For 7 crystals that contain molybdenum, the volume per atom, minimum optical phonon frequency, maximum zone-centre phonon frequency without LO shift and density of states near the Fermi level were calculated with r2SCAN+rVV10, using the unnamed plane-wave code, and are listed in the table.

```
crystal            volume per atom (Å³)  min. optical phonon at Γ (cm⁻¹)  max. phonon at Γ, no LO shift (cm⁻¹)  DOS within 0.2 eV of the Fermi level (states/eV per atom)
AlRu2Mo (Heusler)                13.949                           153.22                                 322.8                                                        0.9
AlOs2Mo (Heusler)                14.197                           181.81                                 325.2                                                        0.6
NbMoS4 (P-6m2)                   18.828                            27.13                                 450.1                                                        0.4
MoSnS4 (P2/m)                    20.905                           -75.96                                 346.9                                                        0.4
NbMoTe4 (P-6m2)                  26.434                            23.13                                 278.9                                                        0.5
TiMoTe4 (P-6m2)                  26.723                            21.89                                 293.3                                                        0.2
MoSnTe4 (P-6m2)                  28.435                            11.74                                 281.9                                                        0.3
```

On the whole, the volume per atom and the density of states near the Fermi level move in opposite directions: a larger volume per atom mostly goes with a lower density of states near the Fermi level. Compare NbMoTe4 with NbMoS4: the volume per atom is 26.434 Å³ for NbMoTe4 and 18.828 Å³ for NbMoS4, so NbMoTe4 has the larger volume per atom. Its density of states near the Fermi level, however, is higher, 0.5 states/eV per atom against 0.4 states/eV per atom. The density of states near the Fermi level ranges from 0.2 states/eV per atom for TiMoTe4 to 0.9 states/eV per atom for AlRu2Mo. A negative entry among these phonon frequencies marks an imaginary frequency. Where one appears, the structure is not stable in the form shown.